Below are 8 point defects in crystals that contain scandium. For each one, the table gives distance to the site's neighbours and density of states near the Fermi level. The values come from PBE calculations in VASP.

| crystal | crystal structure | defect | mean distance to neighbours (Å) | DOS within 0.4 eV of the Fermi level (states/eV per atom) |
|---|---|---|---|---|
| ScNi2Si2 | I4/mmm | 25% Co | 2.26 | 0.65 |
| ScV2BrN2 | P-6m2 | P-doped, cell of 24 atoms | 2.28 | 0.70 |
| Sc2Nb2BC | Cm | 12.5% Hf | 2.32 | 0.59 |
| ScNi2 | cubic Laves | 25% Cu | 2.45 | 0.69 |
| ScTaC2 | R-3m | Si-doped, cell of 28 atoms | 2.46 | 0.19 |
| ScVSi2S2 | P4mm | Ti-doped, cell of 24 atoms | 2.63 | 0.41 |
| ScRuP | P-62m | 11.1% Hf | 2.81 | 0.40 |
| ScHf3 | P6_3/mmc | Zr-doped, cell of 24 atoms | 3.18 | 0.90 |

Sorting by distance to the site's neighbours gives no clear order in density of states near the Fermi level. The two look unrelated in this set.